The density of states near the Fermi level and work function of 7 films with (110) faces, calculated at the vdW-DF-cx level with SIESTA 5.4.2, are listed in the table. The geometries used here were obtained from an earlier relaxation with PBEsol.

| crystal | crystal structure | film | DOS within 0.2 eV of the Fermi level (states/eV per atom) | work function (eV) |
|---|---|---|---|---|
| InCo(110) | CsCl type | 8.7 Å | 1.08 | 4.46 |
| Nb4CrN5(110) | I4/mmm | 8.6 Å | 0.46 | 3.16 |
| MnAlFe2(110) | Heusler | 6.0 Å | 1.65 | 4.69 |
| Mn2CoGe(110) | F-43m | 4.0 Å | 0.77 | 4.12 |
| MnGaCo2(110) | Heusler | 8.0 Å | 1.02 | 4.55 |
| TiAlCo2(110) | P4/mmm | 8.3 Å | 0.45 | 4.31 |
| VIr(110) | P4/mmm | 9.6 Å | 1.12 | 4.52 |

- The upper end of the density of states near the Fermi level range is occupied by MnAlFe2(110) (1.65 states/eV per atom) and the lower end by TiAlCo2(110) (0.45 states/eV per atom).
- As a general tendency, crystals whose density of states near the Fermi level is higher also have a larger work function.
- An exception is provided by InCo(110) and MnGaCo2(110): InCo(110) has the higher density of states near the Fermi level (1.08 states/eV per atom against 1.02 states/eV per atom), yet its work function is smaller (4.46 eV against 4.55 eV).
- A mean density of states near the Fermi level of 1.15 states/eV per atom is found for the 3 crystals that contain manganese, and of 0.78 states/eV per atom for the others.